Computed electron affinity, band gap and ionisation energy of films with (010) faces

The table holds calculated electron affinity, band gap and ionisation energy. It covers 15 films with (010) faces. The method is PBE, and the program is CP2K. The input structures had been relaxed with PBEsol.

```json
[
  {"crystal": "GeSnO4(010)", "crystal structure": "Cmmm", "film": "6.6 Å", "electron affinity (eV)": 6.61, "band gap (eV)": 1.263, "ionisation energy (eV)": 7.9},
  {"crystal": "TiO2(010)", "crystal structure": "Pbca", "film": "13.8 Å", "electron affinity (eV)": 5.55, "band gap (eV)": 2.286, "ionisation energy (eV)": 7.8},
  {"crystal": "NbGaO4(010)", "crystal structure": "Cmmm", "film": "6.7 Å", "electron affinity (eV)": 4.48, "band gap (eV)": 2.889, "ionisation energy (eV)": 7.4},
  {"crystal": "TaAlO4(010)", "crystal structure": "C2/c", "film": "10.0 Å", "electron affinity (eV)": 3.81, "band gap (eV)": 3.208, "ionisation energy (eV)": 7.0},
  {"crystal": "Ag2O3(010)", "crystal structure": "Fdd2", "film": "6.4 Å", "electron affinity (eV)": 6.75, "band gap (eV)": 0.146, "ionisation energy (eV)": 6.9},
  {"crystal": "Au2O3(010)", "crystal structure": "Fdd2", "film": "12.8 Å", "electron affinity (eV)": 6.31, "band gap (eV)": 0.230, "ionisation energy (eV)": 6.5},
  {"crystal": "Cd5HgTe3Se3(010)", "crystal structure": "Cm", "film": "6.7 Å", "electron affinity (eV)": 3.97, "band gap (eV)": 1.306, "ionisation energy (eV)": 5.3},
  {"crystal": "CaSc2ZrO6(010)", "crystal structure": "P2_1/c", "film": "5.1 Å", "electron affinity (eV)": 1.72, "band gap (eV)": 3.447, "ionisation energy (eV)": 5.2},
  {"crystal": "Si3GeC(010)", "crystal structure": "Cm", "film": "3.5 Å", "electron affinity (eV)": 4.22, "band gap (eV)": 0.873, "ionisation energy (eV)": 5.1},
  {"crystal": "Mg2SnS3(010)", "crystal structure": "Immm", "film": "5.5 Å", "electron affinity (eV)": 2.94, "band gap (eV)": 2.149, "ionisation energy (eV)": 5.1},
  {"crystal": "LaSbO4(010)", "crystal structure": "Pbcn", "film": "19.4 Å", "electron affinity (eV)": 2.46, "band gap (eV)": 2.623, "ionisation energy (eV)": 5.1},
  {"crystal": "GeSnN2(010)", "crystal structure": "Ima2", "film": "3.8 Å", "electron affinity (eV)": 4.02, "band gap (eV)": 0.882, "ionisation energy (eV)": 4.9},
  {"crystal": "Al5InN6(010)", "crystal structure": "C2/m", "film": "13.3 Å", "electron affinity (eV)": 4.08, "band gap (eV)": 0.416, "ionisation energy (eV)": 4.5},
  {"crystal": "KY2AgO4(010)", "crystal structure": "C2/m", "film": "8.6 Å", "electron affinity (eV)": 1.79, "band gap (eV)": 2.491, "ionisation energy (eV)": 4.3},
  {"crystal": "SrTaNO2(010)", "crystal structure": "Pmc2_1", "film": "5.7 Å", "electron affinity (eV)": 0.81, "band gap (eV)": 2.837, "ionisation energy (eV)": 3.6}
]
```

The electron affinity ranges from 0.81 eV for SrTaNO2(010) to 6.75 eV for Ag2O3(010). Crystals with a larger electron affinity mostly have a smaller band gap. NbGaO4(010) and Mg2SnS3(010) are one exception to this. The electron affinity of NbGaO4(010) is larger (4.48 eV against 2.94 eV). Its band gap is larger (2.889 eV against 2.149 eV).